Crystals of space group C2/m that contain molybdenum, calculated density of states near the Fermi level, mean nearest-neighbour distance and density

Calculated values of density of states near the Fermi level, mean nearest-neighbour distance and density for 13 crystals of space group C2/m that contain molybdenum follow. Method: PBE. Program: GPAW. Mean atomic mass is derived from composition and is not a calculated result.

```
crystal     DOS within 0.2 eV of the Fermi level (states/eV per atom)  mean atomic mass (u)  mean nearest-neighbour distance (Å)  density (g/cm³)
TaMoAs3                                                          0.43                 100.3                                 2.56              9.1
WMoSi4                                                           0.09                  65.4                                 2.61              7.9
W3Mo2                                                            0.53                 148.7                                 2.75             15.4
ZrHf2MoC4                                                        0.36                  74.0                                 2.26             10.2
TiAl6Mo                                                          0.26                  38.2                                 2.70              4.1
W5Mo2                                                            0.51                 158.7                                 2.75             16.5
WMo6                                                             0.62                 108.5                                 2.74             11.4
TiNi2Pt2Mo                                                       0.80                 108.6                                 2.64             12.8
Ni2WMo2                                                          0.68                  98.6                                 2.60             11.8
W2Mo3                                                            0.58                 131.1                                 2.74             13.7
MoP2                                                             0.25                  52.6                                 2.40              5.9
W2Mo                                                             0.51                 154.5                                 2.75             16.0
CrMoB8                                                           0.11                  23.4                                 1.83              4.9
```

Crystals with a larger mean nearest-neighbour distance mostly have a higher mean atomic mass. TiAl6Mo and TaMoAs3 run against the tendency. TiAl6Mo has the larger mean nearest-neighbour distance, 2.70 Å against 2.56 Å, yet the lower mean atomic mass, 38.2 u against 100.3 u.